**Computed density, mean nearest-neighbour distance and formation energy for crystals that contain germanium**

Here we have 7 crystals that contain germanium. For each one, the density, mean nearest-neighbour distance and formation energy were calculated with SevenNet-l3i5 in SevenNet.

```
crystal            density (g/cm³)  mean nearest-neighbour distance (Å)  formation energy (eV/atom)
GeSnS2 (R-3m)                  4.7                                2.799                      -0.301
WSiGe (P4/mmm)                10.8                                2.649                      -0.123
Fe3Rh3Si2Ge (P-6)              8.1                                2.461                      -0.450
Zn3Si2GeP6 (C2)                3.6                                2.301                      -0.280
Si8GeC (P1)                    2.8                                2.168                       0.123
SrAlGaGe2O8 (P3)               3.8                                1.819                      -2.234
TiSiGeO6 (P2)                  2.6                                1.691                      -2.458
```

Put the mean nearest-neighbour distance next to the density. Where the mean nearest-neighbour distance is larger, the density is mostly higher as well. Compare GeSnS2 with WSiGe. The mean nearest-neighbour distance is 2.799 Å for GeSnS2 and 2.649 Å for WSiGe. The density is 4.7 g/cm³ for GeSnS2 and 10.8 g/cm³ for WSiGe. So here the trend breaks, since the density of GeSnS2 is lower. GeSnS2 has the largest mean nearest-neighbour distance here, 2.799 Å. TiSiGeO6 has the smallest, 1.691 Å.